Given below are volume per atom and basal-plane lattice thermal conductivity at 300 K of 9 crystals of space group P3m1 that contain sulfur, as calculated with PET-OMat-S using UPET.

```
crystal     volume per atom (Å³)  basal-plane lattice thermal conductivity at 300 K (W/(m K))
MgZn3S4                     20.9                                                        16.88
BeCdSeS                     21.5                                                        12.20
MgZn5Se2S4                  21.8                                                        11.47
Zn5CdSe2S4                  22.3                                                         7.68
Zn5HgSe2S4                  22.4                                                         3.36
Zn3Se2S                     22.5                                                        11.40
MgCdSeS                     26.5                                                        10.00
Cd2SeS                      28.0                                                         9.05
Cd3Te2S                     32.8                                                         2.97
```

A tendency is seen: as the volume per atom rises, the basal-plane lattice thermal conductivity at 300 K mostly falls. Compare Zn3Se2S (volume per atom 22.5 Å³, basal-plane lattice thermal conductivity at 300 K 11.40 W/(m K)) with Zn5CdSe2S4 (volume per atom 22.3 Å³, basal-plane lattice thermal conductivity at 300 K 7.68 W/(m K)). Zn3Se2S has the larger volume per atom, yet the higher basal-plane lattice thermal conductivity at 300 K.

Zn5HgSe2S4 and Zn3Se2S have nearly the same volume per atom (22.4 Å³ and 22.5 Å³), but their basal-plane lattice thermal conductivity at 300 K differs clearly: 3.36 W/(m K) against 11.40 W/(m K). Averaged over the 3 crystals that contain magnesium, the basal-plane lattice thermal conductivity at 300 K is 12.78 W/(m K). Over the remaining crystals it is 7.78 W/(m K). At 16.88 W/(m K), the basal-plane lattice thermal conductivity at 300 K of MgZn3S4 is the highest in the table. The lowest is that of Cd3Te2S, at 2.97 W/(m K).